The table lists the elastic constant C44, Young's modulus and Poisson's ratio of 11 crystals that contain hafnium, calculated with vdW-DF-cx in SIESTA 5.4.2.

```
crystal	structure	C44 (GPa)	Young's modulus (GPa)	Poisson's ratio
HfIr3	Cu3Au type	227	416.9	0.2731
HfN	rock salt	117	400.5	0.2627
HfMoN2	P-6m2	116	348.5	0.3108
LiHfAlPd	F-43m	105	180.1	0.2589
HfPtSi	half-Heusler	85	186.9	0.3287
HfNiGe	half-Heusler	77	196.9	0.2704
HfO2	P4_2/nmc	48	240.4	0.3175
HfSiC2	P-4m2	23	114.0	0.3912
HfTe2	CdI2 type	21	61.2	0.2202
HfSe2	CdI2 type	18	70.2	0.1918
HfS2	CdI2 type	12	69.2	0.2025
```

Of all entries, HfIr3 has the highest elastic constant C44, at 227 GPa. HfS2 has the lowest, at 12 GPa. A higher elastic constant C44 generally goes with a higher Young's modulus. LiHfAlPd and HfO2 depart from this. LiHfAlPd has the higher elastic constant C44 (105 GPa against 48 GPa), yet its Young's modulus is lower (180.1 GPa against 240.4 GPa). The elastic constant C44 increases at every step along HfS2 12 GPa, HfSe2 18 GPa, HfTe2 21 GPa, where a single element is replaced by the one below it in the same group.